# Maximum atomic spin moment and gap between filled and empty levels of point defects in crystals that contain oxygen from calculation

I ran PBE calculations in VASP for 11 point defects in crystals that contain oxygen, and the table gives the maximum atomic spin moment and gap between filled and empty levels that came out of them. The crystal structures used here had already been relaxed with PBEsol.

<table>
<tr><th>crystal</th><th>crystal structure</th><th>defect</th><th>max. spin moment of an atom (μB)</th><th>gap between filled and empty levels (eV)</th></tr>
<tr><td>MgZn7O8</td><td>P3m1</td><td>P-doped, cell of 48 atoms</td><td>0.26</td><td>0.00</td></tr>
<tr><td>TiSiO4</td><td>P2</td><td>Sb-doped, cell of 36 atoms</td><td>0.23</td><td>0.58</td></tr>
<tr><td>BeSO4</td><td>I-4</td><td>Be vacancy, cell of 29 atoms</td><td>0.29</td><td>0.42</td></tr>
<tr><td>AgMo2BiO8</td><td>I-4</td><td>V-doped, cell of 24 atoms</td><td>0.23</td><td>0.00</td></tr>
<tr><td>Al2O3</td><td>R-3</td><td>Al vacancy (site 3 of 3), cell of 39 atoms</td><td>0.43</td><td>0.00</td></tr>
<tr><td>Ta3NbO10</td><td>Amm2</td><td>As-doped, cell of 28 atoms</td><td>0.35</td><td>0.83</td></tr>
<tr><td>GaCuO2</td><td>Pna2_1</td><td>Ga vacancy, cell of 31 atoms</td><td>0.35</td><td>0.00</td></tr>
<tr><td>Ta2O5</td><td>Cmmm</td><td>10% N, +0.8% biaxial strain in the (001) plane</td><td>0.46</td><td>0.94</td></tr>
<tr><td>HfO2</td><td>Pca2_1</td><td>Nb-doped, cell of 24 atoms</td><td>0.78</td><td>0.05</td></tr>
<tr><td>SnO2</td><td>I4_1/amd</td><td>As-doped, cell of 30 atoms</td><td>0.40</td><td>0.07</td></tr>
<tr><td>YCuO2</td><td>R-3m</td><td>25% Cd</td><td>0.15</td><td>0.14</td></tr>
</table>

In this table I see no clear relation between the gap between filled and empty levels and the maximum atomic spin moment. I find the largest maximum atomic spin moment for Nb-doped HfO2, 0.78 μB, and the smallest for YCuO2 with 25% Cd, 0.15 μB.